A comparison of band gap and formation energy across crystals that contain lead

This section turns to 7 crystals that contain lead, whose band gap and formation energy were computed with PBEsol as implemented in VASP and are listed in the table that follows.

| crystal | band gap (eV) | formation energy (eV/atom) |
|---|---|---|
| Ta6GaPb (Pm-3) | 0.000 | 0.0966 |
| SrVPb2 (I4/mmm) | 0.000 | 0.0816 |
| Au2Pb (cubic Laves) | 0.000 | -0.0622 |
| Pb5Te3S2 (I4/mmm) | 0.256 | -0.3944 |
| Pb2SeS (P4/nmm) | 0.158 | -0.5357 |
| Mg5PbSe4S2 (Cm) | 1.480 | -1.0925 |
| AlPbS2F (P4/mmm) | 0.202 | -1.4174 |

The mean band gap is 0.524 eV among the 4 crystals that contain sulfur and 0.000 eV among those that do not. The band gap and the formation energy tend to run in opposite directions here: a larger band gap usually goes together with a lower formation energy. Pb5Te3S2 runs against this tendency: its band gap of 0.256 eV is larger than that of Pb2SeS (0.158 eV), yet its formation energy, -0.3944 eV/atom, is higher than the -0.5357 eV/atom found for Pb2SeS.